Calculated maximum atomic spin moment and gap between filled and empty levels for point defects in crystals that contain germanium

The values in the following table, the maximum atomic spin moment and gap between filled and empty levels of 8 point defects in crystals that contain germanium, were obtained from PBE calculations in CP2K. All structures had been relaxed with PBEsol before the properties were calculated with a different method.

```
crystal     crystal structure                                                                         defect  max. spin moment of an atom (μB)  gap between filled and empty levels (eV)
Ti2Pt2SiGe              P-4m2  Pt-on-Ge antisite, −0.75% biaxial strain in the (001) plane, cell of 48 atoms                               0.3                                     0.000
MnGeO3                    R-3                                               H interstitial, cell of 41 atoms                               4.8                                     0.000
Ge3N4                   I-43d                                                     Al-doped, cell of 28 atoms                               0.1                                     0.000
SiGe5                  C222_1                                                     Mn-doped, cell of 24 atoms                               3.8                                     0.000
Si6Ge5Sn                 P3m1                                                     Mn-doped, cell of 36 atoms                               3.6                                     0.016
HfSiGe2O8                Cmmm                                                                        12.5% N                               0.9                                     0.335
ZrHfSiGeO8                I-4                                                     Ta-doped, cell of 48 atoms                               0.9                                     0.489
Si2GeN4                P2_1/m                                                      C-doped, cell of 28 atoms                               0.8                                     0.808
```

For these crystals, there is no evident connection between the maximum atomic spin moment and the gap between filled and empty levels.